## Results for crystals of space group R3m that contain sulfur: density, Young's modulus and elastic constant C33

For each of 15 crystals of space group R3m that contain sulfur, the table lists the density, Young's modulus and elastic constant C33. These are computed values, obtained with PET-OMat-S as implemented in UPET 0.3.1.

```
crystal,density (g/cm³),Young's modulus (GPa),C33 (GPa)
Cd5TeSe2S2,5.121,41.3,76.51
CuGeTeS,6.144,48.8,96.12
MgCd4SeS4,4.307,46.3,84.90
Mg5Te4S,3.440,32.6,64.74
Cu5TeSe2S2,5.498,27.5,102.53
TiSn3Te4S4,4.993,12.1,58.75
MgHg3SeS3,6.192,43.7,77.07
Sn4Se3S5,4.715,59.4,77.45
Cd5Hg3Se4S4,5.897,42.8,78.30
Co3Si2SeS,6.160,199.6,285.83
NaCrSeS,3.947,78.0,78.43
PbSnS3,5.098,22.1,5.32
Mg2Zn2CdS5,3.335,60.0,105.17
MgBe3Se2S2,3.164,89.4,165.56
Mg5Zn3Se7S,3.719,51.2,88.96
```

Of the crystals in the table, Co3Si2SeS has the highest elastic constant C33 (285.83 GPa) and PbSnS3 the lowest (5.32 GPa). If one sorts the crystals by Young's modulus, the elastic constant C33 mostly increases along with it: a higher Young's modulus tends to come with a higher elastic constant C33.

Compare Sn4Se3S5 with Cu5TeSe2S2. The Young's modulus of Sn4Se3S5 is higher (59.4 GPa against 27.5 GPa), while its elastic constant C33 is lower (77.45 GPa against 102.53 GPa), contrary to the tendency. Another such case is NaCrSeS compared with CuGeTeS. The Young's modulus of NaCrSeS, 78.0 GPa, is higher than the 48.8 GPa found for CuGeTeS, yet the elastic constant C33 of NaCrSeS (78.43 GPa) is lower than that of CuGeTeS (96.12 GPa). Averaged over the 3 crystals that contain tin, the elastic constant C33 is 47.17 GPa. The remaining crystals give a mean of 108.68 GPa.